For 10 crystals of three elements we calculated the formation energy, band gap and mean nearest-neighbour distance with r2SCAN+rVV10 in the unnamed plane-wave code, and the results are in the table below. The mean atomic mass column is taken from the formula rather than from the calculations.

| crystal | structure | formation energy (eV/atom) | band gap (eV) | mean nearest-neighbour distance (Å) | mean atomic mass (u) |
|---|---|---|---|---|---|
| Sc2GaC2 | I4/mmm | -0.551 | 0.0 | 2.04 | 36.73 |
| Lu2Cl3F3 | P-6m2 | -3.056 | 5.0 | 2.49 | 64.16 |
| ZnSiN2 | P-6m2 | 0.291 | 0.0 | 1.80 | 30.37 |
| TaNbO5 | Cmmm | -2.804 | 1.8 | 1.90 | 50.55 |
| Zn2Sn3O5 | R-3m | -1.008 | 0.0 | 2.30 | 56.69 |
| TaSi5C6 | P3m1 | -0.212 | 0.0 | 1.91 | 32.79 |
| ZrTa6C7 | Immm | -0.807 | 0.0 | 2.23 | 90.07 |
| Ir3SnO8 | Immm | -1.165 | 0.0 | 1.97 | 68.61 |
| Cs2SiF6 | Fm-3m | -3.476 | 8.1 | 2.02 | 45.32 |
| HfSiGe | F222 | -0.476 | 0.0 | 2.66 | 93.07 |

There is a rough trend that the mean atomic mass is higher where the mean nearest-neighbour distance is larger. The trend breaks for Sc2GaC2 and TaNbO5. Sc2GaC2 has a mean nearest-neighbour distance of 2.04 Å and TaNbO5 one of 1.90 Å, yet the mean atomic mass is 36.73 u for Sc2GaC2 and 50.55 u for TaNbO5, so lower for Sc2GaC2. The largest mean nearest-neighbour distance in the table belongs to HfSiGe (2.66 Å), the smallest mean nearest-neighbour distance to ZnSiN2 (1.80 Å).